# Films that contain arsenic: work function and density of states near the Fermi level

For 7 films that contain arsenic, work function and density of states near the Fermi level were calculated with LDA, using SIESTA. All geometries come from an earlier relaxation with r2SCAN.

| crystal | crystal structure | film | work function (eV) | DOS within 0.2 eV of the Fermi level (states/eV per atom) |
|---|---|---|---|---|
| CaAs(10-10) | P-62m | 11.3 Å | 3.041 | 0.3 |
| Hf4BiAsP2(11-20) | P-6m2 | 9.3 Å | 4.081 | 0.4 |
| CuAsS(100) | Pnma | 22.5 Å | 4.524 | 0.0 |
| MoAs2(010) | C2/m | 6.6 Å | 4.678 | 0.7 |
| In2AsP(11-20) | R-3m | 5.9 Å | 4.695 | 0.8 |
| GaNiPdAs(010) | Pmn2_1 | 11.3 Å | 4.992 | 0.5 |
| RuAs(001) | Pnma | 9.5 Å | 5.092 | 0.8 |

A higher density of states near the Fermi level is mostly found in crystals whose work function is larger. The trend fails for CuAsS(100) against CaAs(10-10). Work function: 4.524 eV and 3.041 eV. Density of states near the Fermi level: 0.0 states/eV per atom and 0.3 states/eV per atom. So CuAsS(100) has the larger work function, yet its density of states near the Fermi level is lower.